### Crystals that contain selenium: band gaps

For 13 crystals that contain selenium, I give the band gaps below. These are calculated values, obtained with PBEsol+D3 as implemented in PySCF. Before these calculations, all structures were relaxed with PBE+D3(BJ). Unlike the other columns, the mean atomic mass follows from the formula alone.

```
crystal	mean atomic mass (u)	band gap (eV)
Sb2Te2Se (R-3m)	115.54	0.00
InSe (R3m)	96.90	0.19
Sb2Se3 (R-3m)	96.09	0.00
In4Se3S (Cm)	91.03	0.24
In4Se3S (P3m1)	91.03	0.28
In3Se2S (Cm)	89.08	0.33
As2Se3 (P2_1/c)	77.35	0.71
As2Se3 (C2/m)	77.35	0.42
Sn2SeS3 (P2/m)	68.76	0.85
Sn2SeS3 (Pm)	68.76	0.88
Al2TeSe (P-6m2)	65.13	0.67
Sn4SeS7 (P3m1)	64.85	0.68
Al4Se3S (P3m1)	47.11	1.08
```

- The 3 crystals that contain tin have a mean band gap of 0.80 eV. The others average 0.39 eV.
- On the whole, a larger band gap mostly comes with a lower mean atomic mass here.
- Sn2SeS3 (Pm) and Sn4SeS7 do not fit the tendency. With 0.88 eV against 0.68 eV, Sn2SeS3 (Pm) has the larger band gap, while its mean atomic mass of 68.76 u is higher than the 64.85 u of Sn4SeS7.